Below are 6 crystals that contain gold. Their Fermi velocity and density of states near the Fermi level were computed at the r2SCAN+D3(BJ) level with GPAW 26.7.0. The geometries used here come from an earlier relaxation with PBEsol. The mean atomic mass is not a calculated result. It follows directly from the chemical formula.

```
crystal                mean Fermi velocity (×10⁵ m/s)  mean atomic mass (u)  DOS within 0.2 eV of the Fermi level (states/eV per atom)
Li3Au (Fm-3m)                                    7.71                    54                                                       0.30
Li2GaAu (F-43m)                                 10.99                    70                                                       0.28
Li2AuGe (F-43m)                                 10.13                    71                                                       0.25
Li2AuSn (F-43m)                                 11.03                    82                                                       0.24
AlGaAu (half-Heusler)                           12.13                    98                                                       0.28
CuAuSn2 (P-3m1)                                 12.08                   124                                                       0.31
```

Sorting by the mean atomic mass does not put the density of states near the Fermi level in any clear order. The two quantities appear unrelated here. The density of states near the Fermi level ranges from 0.24 states/eV per atom for Li2AuSn to 0.31 states/eV per atom for CuAuSn2. So CuAuSn2 has the highest value, and Li2AuSn has the lowest.